The band gaps of crystals that contain oxygen as calculated

Calculations with LDA+U in SIESTA supply the band gaps of 11 crystals that contain oxygen, and the table collects the results. The structures used here were not relaxed with the same method but had been relaxed beforehand with LDA. The mean atomic mass requires no calculation of the crystal at all, since it follows from the formula.

```
crystal	structure	mean atomic mass (u)	band gap (eV)
Ba2TiSnO6	Fm-3m	53.7	2.9
TiSnPb2O6	I4/m	67.7	2.3
Ta3VO10	Pm	53.8	1.9
Sr2TiSnO6	I4/m	43.8	3.2
BaTiV2O8	I-4m2	34.6	1.8
Ta3NbO10	Pm	56.8	2.7
Sr2ZrTiO6	I4/m	41.0	3.1
NaLiTaNbO6	R3	40.0	3.1
KNaTaNbO6	R3	43.2	2.1
NaTaNbCuO6	R3	45.6	1.3
Na3FeO4	Pmn2_1	23.6	0.3
```

Sr2TiSnO6 stands out with a band gap of 3.2 eV, the largest in the table, while the band gap of Na3FeO4, at 0.3 eV, is the smallest. Comparing the mean atomic mass with the band gap across the table, we find no consistent pattern connecting them. A mean band gap of 1.7 eV is found for the 4 crystals that contain sodium, against 2.6 eV for all the rest.

Whether all of these crystals can be made is not something calculations of this kind can show, and a number of them exist only on paper.